### Computed band gaps of crystals of three elements

For 11 crystals of three elements we compute the band gaps with TPSS in VASP. The table gives the values. A relaxation with PBE+D3(BJ) precedes these calculations and fixes the structures. The column for the mean atomic mass follows from each formula and needs no calculation.

| crystal | structure | mean atomic mass (u) | band gap (eV) |
|---|---|---|---|
| AlB7N8 | Pmm2 | 13.42 | 2.22 |
| W2SeS3 | P2_1/m | 90.47 | 0.82 |
| AlBP2 | P-6m2 | 24.93 | 0.80 |
| Mo2SeS3 | Imm2 | 61.18 | 0.74 |
| HfPtS4 | P2/m | 83.64 | 0.71 |
| Mo2Se3S | P3m1 | 76.81 | 0.65 |
| MoBiBr | P-6m2 | 128.28 | 0.00 |
| Ti2Se3S | P3m1 | 60.78 | 0.00 |
| Ta2Se3S | Cm | 105.15 | 0.00 |
| GePbAs2 | R3m | 107.42 | 0.00 |
| LuNbSe4 | P-6m2 | 97.29 | 0.00 |

In most cases a higher mean atomic mass comes with a smaller band gap. W2SeS3 departs from this tendency. Its mean atomic mass is higher than that of Ti2Se3S (90.47 u against 60.78 u), but its band gap is larger (0.82 eV against 0.00 eV).